In this exercise we look at 14 films that contain copper. For each one, the work function and density of states near the Fermi level were calculated with LDA, using VASP.

```
crystal,crystal structure,film,work function (eV),DOS within 0.2 eV of the Fermi level (states/eV per atom)
Ti2CoCu(010),P2_1/m,6.0 Å,3.730,0.87
MnNi2Cu(001),–,"8 Å, Mn at the surface",4.421,1.13
CuAuSn2(010),Pnnm,3.6 Å,4.562,0.52
CuPtSn2(10-10),–,"11 Å, Sn at the surface",4.616,0.47
ZnCu3(11-20),R-3m,6.4 Å,4.715,0.37
Be3Cu(001),C2/m,12.8 Å,4.716,0.18
InNiCu(11-20),P3m1,4.2 Å,4.731,0.69
Ca2CuCl2O2(100),I4/mmm,9.5 Å,4.749,0.22
TiNiCu(110),I4mm,8.7 Å,4.792,0.60
Al5Ni2Cu2Pt(11-20),P3m1,6.0 Å,4.812,0.46
Al2CoCu(110),P4/mmm,6.0 Å,4.937,0.55
AlNi2Cu(101),–,"8 Å, Al at the surface",5.002,0.64
Cu4Au(10-11),R-3m,4.6 Å,5.023,0.30
NiCu(001),C2/m,4.2 Å,5.024,1.43
```

Comparing work function with density of states near the Fermi level, we find no clear relation between the two in this table.